Films that contain hafnium: calculated band gap and ionisation energy

This table gathers calculated values of band gap and ionisation energy for 7 films that contain hafnium. The calculations used PBEsol and were run in VASP. The geometries used here come from earlier relaxations with PBE.

| crystal | crystal structure | film | band gap (eV) | ionisation energy (eV) |
|---|---|---|---|---|
| HfTiO4(100) | Pmn2_1 | 5.9 Å | 4.059 | 7.602 |
| HfSiO4(110) | I4_1/amd | 4.7 Å | 3.866 | 7.888 |
| ZrHfO4(010) | Pmmn | 7.2 Å | 3.553 | 6.012 |
| HfO2(001) | rutile | 8.1 Å | 3.188 | 5.272 |
| Y2HfO5(001) | Cmcm | 5.4 Å | 2.591 | 4.083 |
| HfSnO4(010) | Cmmm | 6.9 Å | 2.524 | 7.581 |
| HfAl2PbO6(11-20) | P-3m1 | 7.0 Å | 1.747 | 4.734 |

HfTiO4(100) shows the largest band gap in the table, at 4.059 eV, while HfAl2PbO6(11-20) shows the smallest, at 1.747 eV. Crystals with a higher ionisation energy tend to have a larger band gap as well. An exception appears for HfSnO4(010) and HfO2(001), where HfSnO4(010) has the higher ionisation energy (7.581 eV against 5.272 eV) but a smaller band gap (2.524 eV against 3.188 eV).